### Calculated band gap and mean nearest-neighbour distance of crystals that contain hydrogen

The values in the table below are the band gap and mean nearest-neighbour distance of 8 crystals that contain hydrogen, calculated with PBE using Quantum ESPRESSO 7.5.

| crystal | band gap (eV) | mean nearest-neighbour distance (Å) |
|---|---|---|
| KTiH3 (cubic perovskite) | 0.00 | 2.1590 |
| V2H (I4_1/amd) | 0.00 | 1.7975 |
| TaVH (Fdd2) | 0.00 | 1.8386 |
| FeHSe2 (Pnnm) | 0.00 | 1.8874 |
| RbNa3H4 (Pm-3m) | 2.55 | 2.6329 |
| ZnInH3 (cubic perovskite) | 0.00 | 2.0934 |
| CaH2 (Pnma) | 3.00 | 2.2908 |
| KVH3 (cubic perovskite) | 1.53 | 2.1045 |

Of all the crystals in the table, RbNa3H4 has the largest mean nearest-neighbour distance, at 2.6329 Å, while V2H has the smallest, at 1.7975 Å. The mean nearest-neighbour distance follows the band gap fairly well, in the sense that crystals whose band gap is larger mostly have a larger mean nearest-neighbour distance too. CaH2 and RbNa3H4 go against the trend. With a band gap of 3.00 eV, CaH2 lies above RbNa3H4 at 2.55 eV, while its mean nearest-neighbour distance is smaller, at 2.2908 Å against 2.6329 Å.